Exercise on sheets that contain phosphorus: energy above the bulk, band gap and layer spacing

We start from 10 sheets that contain phosphorus. For each of them the table gives the energy above the bulk, band gap and layer spacing, calculated at the rVV10 level with the unnamed code.

| crystal | form | energy above the bulk (J/m²) | band gap (eV) | layer spacing (Å) |
|---|---|---|---|---|
| GaAsP2Se6 | 4 layers | 0.341 | 0.5 | 6.6600 |
| MnPSe3 | 2 layers | 0.345 | 0.0 | 6.7590 |
| ZrTiP2Cl2 | 3 layers | 0.380 | 0.9 | 6.0009 |
| AlB3P4 | 2 layers | 0.385 | 0.3 | 7.1943 |
| BP | 4 layers | 0.391 | 0.2 | 3.7205 |
| NiPS4 | 2 layers | 0.404 | 0.0 | 5.9358 |
| Mn2SbPSe6 | 2 layers | 0.432 | 0.0 | 6.5710 |
| Sn2AsPCl2 | 3 layers | 0.470 | 0.0 | 6.3926 |
| MnFePBr | 3 layers | 0.554 | 0.0 | 5.8686 |
| Al2InP3 | 2 layers | 0.968 | 0.0 | 11.1687 |

The energy above the bulk is highest for Al2InP3, at 0.968 J/m², and lowest for GaAsP2Se6, at 0.341 J/m². Compare the band gap with the energy above the bulk: where the first is larger, the second is usually lower. A counterexample is found in BP and MnPSe3: 0.2 eV against 0.0 eV in band gap, so BP has the larger band gap, but 0.391 J/m² against 0.345 J/m² in energy above the bulk, so its energy above the bulk is higher.